### Mean nearest-neighbour distance and band gap of crystals that contain scandium

For 11 crystals that contain scandium, mean nearest-neighbour distance and band gap were calculated with PBE, using SIESTA. The results are collected below.

| crystal | mean nearest-neighbour distance (Å) | band gap (eV) |
|---|---|---|
| YScF6 (P-3m1) | 2.17 | 5.69 |
| LaScF6 (P2/m) | 2.22 | 4.69 |
| ScGaO3 (P6_3/mmc) | 2.00 | 2.55 |
| YSc2Ga2N5 (R-3m) | 2.24 | 1.00 |
| ScIn2N3 (P-3m1) | 2.32 | 0.91 |
| YScAl2N4 (P2/m) | 2.16 | 0.68 |
| ScTi6Ta (P-6m2) | 2.90 | 0.00 |
| ScHf3N (Cmcm) | 2.38 | 0.00 |
| ScCrMo2 (P2/m) | 2.68 | 0.00 |
| NaScInHg (P4/nmm) | 3.07 | 0.00 |
| LaSc3Si4Ge4 (C222) | 2.58 | 0.00 |

Crystals with larger mean nearest-neighbour distances mostly have smaller band gaps. The trend does not always hold. YScF6 has a larger mean nearest-neighbour distance than ScGaO3 (2.17 Å against 2.00 Å), yet its band gap is larger: 5.69 eV compared with 2.55 eV. The tendency likewise fails for LaScF6 and YScAl2N4. With 2.22 Å against 2.16 Å, LaScF6 has the larger mean nearest-neighbour distance, while its band gap (4.69 eV) is larger than that of YScAl2N4 (0.68 eV). With PBE, calculated band gaps usually come out smaller than in experiment.